### Crystals of space group P4/mmm: mean nearest-neighbour distance and elastic constant C11

The table below lists the mean nearest-neighbour distance and elastic constant C11 of 9 crystals of space group P4/mmm. All values were calculated with MACE-MPA-0 in MACE.

| crystal | mean nearest-neighbour distance (Å) | C11 (GPa) |
|---|---|---|
| TiCdPd2 | 2.75 | 123.60 |
| BaCaCd2O4 | 2.34 | 192.62 |
| Mn2ZnFeC | 2.07 | 277.72 |
| Cr2Fe2C | 2.02 | 358.02 |
| Ta3GaRu2 | 2.76 | 328.34 |
| Co2RhMo | 2.62 | 378.40 |
| CaMgNb2P4 | 2.61 | 204.44 |
| BaSr2Nb3O9 | 2.21 | 319.37 |
| AlInNi2 | 2.62 | 233.83 |

The highest elastic constant C11 in the table is found for Co2RhMo (378.40 GPa), and the lowest elastic constant C11 for TiCdPd2 (123.60 GPa). A clear link between elastic constant C11 and mean nearest-neighbour distance is not apparent in this set of crystals.